### Calculated work function and density of states near the Fermi level of films with (001) faces that contain phosphorus

The table lists the work function and density of states near the Fermi level of 6 films with (001) faces that contain phosphorus, all calculated with PBE in GPAW. The geometries are those obtained by relaxing each crystal with PBEsol.

```
crystal    crystal structure    film  work function (eV)  DOS within 0.2 eV of the Fermi level (states/eV per atom)
CoP(001)                Pnma   8.2 Å                4.85                                                        0.4
SiP2(001)               Pa-3   8.5 Å                4.97                                                        0.1
MoP4(001)               C2/c  10.8 Å                4.88                                                        0.3
InP(001)           rock salt   8.2 Å                4.77                                                        0.6
YP(001)            rock salt   5.6 Å                3.77                                                        0.0
Co2P(001)               Pnma  13.1 Å                4.86                                                        1.2
```

The highest density of states near the Fermi level belongs to Co2P(001) (1.2 states/eV per atom), the lowest density of states near the Fermi level to YP(001) (0.0 states/eV per atom). Knowing the density of states near the Fermi level of a crystal here says little about its work function.